### Calculated density and band gap: crystals that contain mercury

The table lists density and band gap for 11 crystals that contain mercury, calculated with HSE06 in VASP 6.6.1.

```
crystal           density (g/cm³)  band gap (eV)
CdHgS2 (P4/mmm)              7.57          0.000
GaAuHg2Te4 (I-4)             7.48          0.000
HgPb3Se4 (P-43m)             6.31          0.259
HgPbTe2 (P-4m2)              6.62          0.454
HgPbSe2 (P-4m2)              6.78          0.767
GaAgHg2SeS3 (Cm)             6.34          1.052
HgPbS2 (P-4m2)               6.38          1.220
MgHgTe2 (P-4m2)              5.77          1.358
Zn3HgSe4 (P-4m2)             6.01          1.467
Mg2HgC3N6 (C2/m)             4.29          2.668
Ca2HgC3N6 (C2/m)             3.83          2.740
```

- Band gap decreases at every step down the group in the series HgPbS2 1.220 eV, HgPbSe2 0.767 eV, HgPbTe2 0.454 eV.
- Band gap and density tend to move in opposite directions: where band gap is larger, density is mostly lower.
- HgPbSe2 and HgPb3Se4 depart from this. The band gap of HgPbSe2 is larger (0.767 eV against 0.259 eV), but its density is higher (6.78 g/cm³ against 6.31 g/cm³).

These calculations do not show whether all of these crystals can be made. Some exist only on paper.